Calculated Young's modulus, static permittivity and mean nearest-neighbour distance of crystals of space group Pm-3m

We calculate the Young's modulus, static permittivity and mean nearest-neighbour distance of 10 crystals of space group Pm-3m with PBEsol in Quantum ESPRESSO, and the table below gives the results.

| crystal | Young's modulus (GPa) | static relative permittivity | mean nearest-neighbour distance (Å) |
|---|---|---|---|
| Rb4BrCl3 | 20.4 | 5.62 | 3.31 |
| KNa3I4 | 20.5 | 8.35 | 3.29 |
| Na4Br3Cl | 32.0 | 7.14 | 2.93 |
| Na8Se3S | 39.6 | 7.23 | 2.88 |
| BaCd3F8 | 58.4 | 9.73 | 2.39 |
| Ba4SeS3 | 63.7 | 14.96 | 3.20 |
| Ca3AsCl3 | 67.1 | 10.77 | 2.84 |
| Sr3PbS4 | 81.6 | 53.59 | 2.97 |
| Mg3ZnO4 | 271.1 | 13.20 | 2.11 |
| ScAl3N4 | 460.2 | 33.98 | 2.09 |

ScAl3N4 gives the smallest mean nearest-neighbour distance we find in this table, 2.09 Å, while Rb4BrCl3 gives the largest mean nearest-neighbour distance, 3.31 Å. In most cases, a larger mean nearest-neighbour distance goes with a lower Young's modulus.

The tendency does not hold for Sr3PbS4 and BaCd3F8. Although Sr3PbS4 has the larger mean nearest-neighbour distance of the two, 2.97 Å against 2.39 Å, its Young's modulus of 81.6 GPa is higher than the 58.4 GPa of BaCd3F8. Likewise, Ba4SeS3 shows the larger mean nearest-neighbour distance (3.20 Å, compared with 2.93 Å for Na4Br3Cl), while its Young's modulus is higher: 63.7 GPa against 32.0 GPa for Na4Br3Cl. Mg3ZnO4 and ScAl3N4 have nearly the same mean nearest-neighbour distance (2.11 Å and 2.09 Å), but clearly different values of Young's modulus: 271.1 GPa and 460.2 GPa.